Volume per atom and formation energy across crystals that contain scandium

Take 9 crystals that contain scandium. Their volume per atom and formation energy were worked out with PBEsol in GPAW, and that is what the table shows. We didn't calculate the mean atomic mass. You can read it off the chemical formula.

```
crystal            volume per atom (Å³)  mean atomic mass (u)  formation energy (eV/atom)
ScBSe3 (I-4m2)                   19.859                    59                     -0.6878
ScTaAlAs (Pm)                    17.130                    82                     -0.4880
Sc2FeBiO6 (Cm)                   16.947                    45                     -2.2450
ScZr4AlN2 (P-6m2)                16.934                    58                     -1.0989
ScVAlAs (Pmn2_1)                 16.291                    49                     -0.4861
Sc2TiSiO7 (Cm)                   12.238                    25                     -3.2653
Y2Sc5N7 (C2/m)                   12.030                    36                     -1.9721
Sc2NiSnO6 (P-6m2)                11.636                    36                     -2.3104
YScAl2N4 (P1)                    10.762                    30                     -1.4567
```

The volume per atom and the mean atomic mass go the same way on the whole, in that the larger the one, the higher the other, as a rule rather than without fail. Compare Sc2TiSiO7 with Sc2NiSnO6. The volume per atom is larger for Sc2TiSiO7 (12.238 Å³ against 11.636 Å³), but the mean atomic mass of Sc2TiSiO7 is lower (25 u against 36 u). With volumes per atom of 17.130 Å³ and 16.934 Å³, ScTaAlAs and ScZr4AlN2 are practically level, while their mean atomic masses, 82 u and 58 u, differ clearly.